Computed formation energy and density, crystals of three elements

Calculated formation energy and density for 8 crystals of three elements are tabulated here. Method: PBE+D3(BJ), program: VASP. Mean atomic mass comes from the formula alone, not from the calculations.

| crystal | structure | mean atomic mass (u) | formation energy (eV/atom) | density (g/cm³) |
|---|---|---|---|---|
| InBSb2 | R3 | 92.3 | 0.387 | 6.310 |
| InBiSe | P3m1 | 134.3 | -0.158 | 8.085 |
| CaHg2As2 | I4/mmm | 118.2 | -0.285 | 7.832 |
| MoTeSe | P-3m1 | 100.8 | -0.448 | 7.652 |
| GaAlP2 | P-4m2 | 39.7 | -0.490 | 3.257 |
| W3MoSe8 | Cmcm | 106.6 | -0.586 | 8.922 |
| HgBiO2 | P2_1/m | 110.4 | -0.796 | 10.154 |
| Zr2TeSe3 | Cm | 91.2 | -1.222 | 5.928 |

The density spans 3.257 g/cm³ (GaAlP2) to 10.154 g/cm³ (HgBiO2). In most cases a higher density comes with a higher mean atomic mass. The comparison between W3MoSe8 and CaHg2As2 breaks the pattern. The density is 8.922 g/cm³ for W3MoSe8 and 7.832 g/cm³ for CaHg2As2, but the mean atomic mass of W3MoSe8, 106.6 u, is lower than the 118.2 u found for CaHg2As2. Although the atoms of CaHg2As2 are heavier than those of W3MoSe8, each takes up 25.1 Å³ against 19.8 Å³. Since density is mean atomic mass divided by volume per atom, that is the full reason CaHg2As2 is less dense.